Here 17 point defects in crystals that contain palladium are set side by side by their distance to the site's neighbours, density of states near the Fermi level and change in volume per atom. Every value was computed with r2SCAN+rVV10 using the unnamed plane-wave code.

```
crystal     crystal structure                      defect  mean distance to neighbours (Å)  DOS within 0.4 eV of the Fermi level (states/eV per atom)  change in volume (%)
Ti2Pd                  I4/mmm  Zr-doped, cell of 27 atoms                             2.97                                                      0.687                 1.482
Au2PdSn3                 R-3c  Ni-doped, cell of 24 atoms                             2.70                                                      0.352                -1.171
NiCuPdSn                 Pmmm                      25% Ag                             2.74                                                      0.432                 1.332
AlPd                CsCl type  Au-doped, cell of 32 atoms                             2.68                                                      0.313                 0.703
Y3Pd4                     R-3  Au-doped, cell of 28 atoms                             2.97                                                      0.517                 0.562
Cu4Pd                    C2/m  Au-doped, cell of 30 atoms                             2.61                                                      0.300                 0.745
TaPd3                  I4/mmm  Ti-doped, cell of 36 atoms                             2.77                                                      0.368                -0.253
CuPd2Sn                P4/mmm                    12.5% Pb                             2.82                                                      0.394                 0.732
InPd3                  I4/mmm  Ni-doped, cell of 32 atoms                             2.77                                                      0.536                -0.768
CoPdO2                   R-3m  Al-doped, cell of 28 atoms                             1.88                                                      0.163                 0.151
In7Pd3                  Im-3m  Ni-doped, cell of 40 atoms                             2.71                                                      0.218                -0.800
NiPdGe                 P4/nmm                      25% Fe                             2.61                                                      0.333                 1.355
TiPdMoS6                   Cm  Sb-doped, cell of 45 atoms                             2.53                                                      0.271                 1.716
PdSe2                    Pa-3  As-doped, cell of 24 atoms                             2.51                                                      0.524                -0.466
NiCuPd4Sn2               Pmmm  Zn-doped, cell of 32 atoms                             2.75                                                      0.425                 1.119
Pd2Te2SeS                P3m1   I-doped, cell of 36 atoms                             2.86                                                      0.430                 3.204
Pd2Si                   P-62m  Au-doped, cell of 27 atoms                             2.51                                                      0.170                 0.771
```

Broadly speaking, a larger distance to the site's neighbours goes hand in hand with a higher density of states near the Fermi level in this table. Ni-doped In7Pd3 and As-doped PdSe2 go against the tendency: Ni-doped In7Pd3 has the larger distance to the site's neighbours of the two (2.71 Å against 2.51 Å), while its density of states near the Fermi level is lower (0.218 states/eV per atom against 0.524 states/eV per atom). Sb-doped TiPdMoS6 and As-doped PdSe2 are almost identical in distance to the site's neighbours, at 2.53 Å and 2.51 Å, yet their density of states near the Fermi level differs clearly: 0.271 states/eV per atom against 0.524 states/eV per atom.